## Calculated effective electron mass and band gap of crystals that contain oxygen

The effective electron mass and band gap of 7 crystals that contain oxygen were computed at the MGGAC level with VASP. The table below gives the results. The calculations used structures relaxed beforehand with PBEsol. Unlike the other columns, the mean atomic mass came from the formula rather than from the calculations. Not all of these crystals are necessarily obtainable in practice, and some are purely hypothetical. Calculations of this kind did not settle that question.

```
crystal     structure  electron mass (mₑ)  band gap (eV)  mean atomic mass (u)
BaSr3Sn2O8         Cm                0.42           4.03                    55
Ba3SrSn2O8         Cm                0.41           4.00                    62
CaTiO3           Amm2                0.78           2.99                    27
SrTiO3           Amm2                0.67           2.62                    37
BaSrSnO4       Cmc2_1                0.42           3.98                    58
BaTiO3           Amm2                0.79           2.79                    47
PbTiO3           Amm2                0.88           2.14                    61
```

The largest effective electron mass in the table belonged to PbTiO3 (0.88 mₑ), the smallest to Ba3SrSn2O8 (0.41 mₑ). In general, the effective electron mass was smaller where the band gap was larger.

BaSr3Sn2O8 (band gap 4.03 eV, effective electron mass 0.42 mₑ) and Ba3SrSn2O8 (band gap 4.00 eV, effective electron mass 0.41 mₑ) did not fit: the crystal with the larger band gap had the larger effective electron mass. Replacing one element by the next in its group did not shift the effective electron mass the same way each time, as CaTiO3 0.78 mₑ, SrTiO3 0.67 mₑ, BaTiO3 0.79 mₑ showed.